For 14 films with (110) faces, the table gives density of states near the Fermi level and net spin moment per atom as calculated with RPBE in SIESTA. Relaxation of the structures was done separately, with PBEsol.

| crystal | crystal structure | film | DOS within 0.2 eV of the Fermi level (states/eV per atom) | net moment per atom (μB) |
|---|---|---|---|---|
| FeCo(110) | – | 8 Å, Fe at the surface | 0.605 | 2.244 |
| FeRh(110) | CsCl type | 6.3 Å | 0.761 | 2.134 |
| FeNi(110) | P4/mmm | 5.3 Å | 0.995 | 1.779 |
| Co4Rh(110) | I4/m | 4.0 Å | 1.256 | 1.673 |
| Mn2CdSi(110) | P4/mmm | 3.9 Å | 0.723 | 1.629 |
| GaFeCo2(110) | – | 8 Å, Ga at the surface | 0.541 | 1.307 |
| AlFeCo2(110) | – | 8 Å, Al at the surface | 0.580 | 1.262 |
| MnFePdSi(110) | F-43m | 8.2 Å | 0.642 | 1.238 |
| FeNiPt2(110) | Pmmm | 8.6 Å | 1.033 | 1.113 |
| MnInNi2(110) | Heusler | 8.4 Å | 0.661 | 1.111 |
| Ni(110) | fcc | 18.4 Å | 1.673 | 0.655 |
| TiAlFe2(110) | – | 8 Å, Ti at the surface | 1.083 | 0.336 |
| FeNiB2(110) | Amm2 | 6.2 Å | 0.490 | 0.149 |
| CoMoSi(110) | half-Heusler | 5.8 Å | 0.591 | 0.001 |

Across this table, density of states near the Fermi level and net spin moment per atom are not clearly related.